The table below lists the mean nearest-neighbour distance and density of states near the Fermi level of 13 films with (10-10) faces that contain phosphorus, all calculated with PBEsol in VASP 6.6.1.

\begin{tabular}{lrrrr}
\hline
crystal & crystal structure & film & mean nearest-neighbour distance (Å) & DOS within 0.2 eV of the Fermi level (states/eV per atom) \\
\hline
AlB2P3(10-10) & – & 8 Å, Al at the surface & 2.0175 & 0.275 \\
GaB2P3(10-10) & – & 8 Å, Ga at the surface & 2.0201 & 0.344 \\
Ta6Nb3P2N7(10-10) & – & 14 Å, P at the surface & 2.1300 & 0.351 \\
InB2P3(10-10) & – & 8 Å, In at the surface & 2.0632 & 0.368 \\
Zr3PN2(10-10) & – & 8 Å, P at the surface & 2.3153 & 0.469 \\
HfMoP(10-10) & P-62m & 17.8 Å & 2.5401 & 0.482 \\
Ta2NbP3(10-10) & – & 10 Å, Ta at the surface & 2.4798 & 0.485 \\
Ni2P(10-10) & P-62m & 5.0 Å & 2.2141 & 0.563 \\
TaNbWP3(10-10) & – & 10 Å, W at the surface & 2.4573 & 0.641 \\
MoP(10-10) & NiAs type & 8.3 Å & 2.3734 & 0.666 \\
Ni3As2P(10-10) & – & 9 Å, P at the surface & 2.3376 & 0.694 \\
ZrTaNbP3(10-10) & – & 10 Å, Zr at the surface & 2.5265 & 0.698 \\
Ni3Mo2P(10-10) & P6\_3/mmc & 12.2 Å & 2.3845 & 1.077 \\
\hline
\end{tabular}

- The density of states near the Fermi level ranges from 0.275 states/eV per atom for AlB2P3(10-10) up to 1.077 states/eV per atom for Ni3Mo2P(10-10).
- When we compare the density of states near the Fermi level with the mean nearest-neighbour distance, we see that a higher density of states near the Fermi level usually comes with a larger mean nearest-neighbour distance.
- One case that goes against this is Ni3As2P(10-10) compared with HfMoP(10-10). With a density of states near the Fermi level of 0.694 states/eV per atom against 0.482 states/eV per atom, Ni3As2P(10-10) has the higher density of states near the Fermi level, but its mean nearest-neighbour distance of 2.3376 Å is smaller than the 2.5401 Å of HfMoP(10-10).
- On average, the density of states near the Fermi level is 0.778 states/eV per atom for the 3 crystals that contain nickel and 0.478 states/eV per atom for the rest.